# Calculated formation energy, elastic constant C12 and Young's modulus for crystals of space group P4/mmm

The table lists the formation energy, elastic constant C12 and Young's modulus of 13 crystals of space group P4/mmm, calculated with PET-OMAD-S in UPET.

```
crystal,formation energy (eV/atom),C12 (GPa),Young's modulus (GPa)
Cs2GeSnCl6,-1.4306,9.6,32.88
NbVC2,-0.4985,220.5,393.43
Al2CuRu,-0.5277,125.3,218.21
Sc2GaCu,-0.4680,27.2,107.46
Mg2CdBiCl3,-0.9371,15.5,58.82
PdPt,-0.0418,156.9,155.31
TiAlMo2,-0.0689,143.5,162.78
MgAuPd6,-0.2647,151.3,128.89
CsSnBrCl2,-1.4341,9.5,25.55
Ca2AsH,-0.9309,32.2,78.95
InAg6Sn,-0.0420,95.0,58.94
AlRh2W,-0.5978,118.3,327.86
Rb2AgBiBr6,-1.1457,12.3,15.56
```

The elastic constant C12 and the formation energy tend to rise together: a higher elastic constant C12 usually goes with a higher formation energy. An exception is NbVC2, whose elastic constant C12 of 220.5 GPa is higher than that of InAg6Sn (95.0 GPa), while its formation energy, -0.4985 eV/atom, is lower than that of InAg6Sn, -0.0420 eV/atom. The formation energy of PdPt, -0.0418 eV/atom, is the highest value in the table, and that of CsSnBrCl2, -1.4341 eV/atom, is the lowest. On average, the formation energy is -1.2673 eV/atom for the 3 crystals that contain chlorine and -0.4586 eV/atom for the rest.